# Calculated maximum atomic spin moment, density, mean nearest-neighbour distance and formation energy of crystals of space group Pm-3m that contain cobalt

We calculate the maximum atomic spin moment, density, mean nearest-neighbour distance and formation energy of 14 crystals of space group Pm-3m that contain cobalt with PBEsol, using GPAW, and collect the results in the table below.

| crystal | max. spin moment of an atom (μB) | density (g/cm³) | mean nearest-neighbour distance (Å) | formation energy (eV/atom) |
|---|---|---|---|---|
| TiCo3C | 0.220 | 7.63 | 2.0142 | −0.2151 |
| HfCo3C | 0.262 | 11.14 | 2.0559 | −0.2862 |
| MgCo3C | 0.381 | 6.77 | 2.0245 | −0.0925 |
| Co3SnC | 0.490 | 9.31 | 2.0569 | −0.0533 |
| Co3PbC | 0.567 | 11.53 | 2.0842 | 0.1921 |
| CoNi3H4 | 0.644 | 8.03 | 1.8349 | −0.0863 |
| Co3InN | 0.877 | 9.26 | 2.0569 | −0.1296 |
| CoNi3W8 | 0.964 | 15.16 | 2.4686 | 0.7945 |
| Co3NiH4 | 1.048 | 8.08 | 1.8323 | −0.0502 |
| CoW15 | 1.300 | 18.93 | 2.7121 | 0.0736 |
| CoNi3Cu8 | 1.399 | 7.80 | 2.3408 | 0.5603 |
| Mn15Co | 1.686 | 8.48 | 2.4117 | 0.1068 |
| CoNi3Pt8 | 2.038 | 16.17 | 2.4644 | 0.2840 |
| Fe15Co | 2.220 | 8.46 | 2.4258 | −0.0007 |

Of all entries, Fe15Co shows the largest maximum atomic spin moment (2.220 μB) and TiCo3C the smallest (0.220 μB). In general, a larger maximum atomic spin moment goes with a higher formation energy in this table.

Compare Fe15Co and CoNi3W8: the maximum atomic spin moment is 2.220 μB for Fe15Co and 0.964 μB for CoNi3W8, while the formation energy is −0.0007 eV/atom and 0.7945 eV/atom. So Fe15Co has the larger maximum atomic spin moment but a lower formation energy. Co3NiH4 likewise departs from the pattern when you set it beside Co3PbC. Its maximum atomic spin moment is larger (1.048 μB versus 0.567 μB), but its formation energy is lower, with −0.0502 eV/atom against 0.1921 eV/atom. The 5 crystals that contain carbon have a mean maximum atomic spin moment of 0.384 μB. The others average 1.353 μB.